**Band gaps of crystals of space group Cm**

Below are band gaps of 10 crystals of space group Cm. None of the values is measured. They were computed in VASP with HSE03. These calculations start from structures relaxed with r2SCAN. Unlike the other columns, the mean atomic mass is taken from the formula.

\begin{tabular}{lrr}
\hline
crystal & mean atomic mass (u) & band gap (eV) \\
\hline
In2Ge2Te4S & 101.9 & 0.2 \\
Cd4TeSe2S & 95.9 & 1.1 \\
Sc4AsN3 & 37.1 & 1.7 \\
GeSnSb2Te4Se & 113.8 & 0.0 \\
Mg2Ge2Te3Se2S & 76.7 & 0.5 \\
Cd4Hg2Se5S & 106.5 & 0.8 \\
Zn4TeSe2S & 72.4 & 1.9 \\
Hg4TeSe2S & 140.0 & 0.0 \\
Al4PN3 & 22.6 & 1.0 \\
Ga3AlN4 & 36.5 & 3.5 \\
\hline
\end{tabular}

- The trend is negative. A larger band gap usually comes with a lower mean atomic mass.
- Compare Zn4TeSe2S with Al4PN3. The band gap of Zn4TeSe2S is larger, at 1.9 eV against 1.0 eV. The mean atomic mass of Zn4TeSe2S is higher, at 72.4 u against 22.6 u. This breaks the trend.
- Mean band gap: 2.1 eV for the 3 crystals that contain nitrogen, 0.6 eV for all others.
- Along Zn4TeSe2S 1.9 eV, Cd4TeSe2S 1.1 eV, Hg4TeSe2S 0.0 eV, one element moves down a group. The band gap goes down without a break.

Whether each crystal can be made is not shown here. Some are purely hypothetical.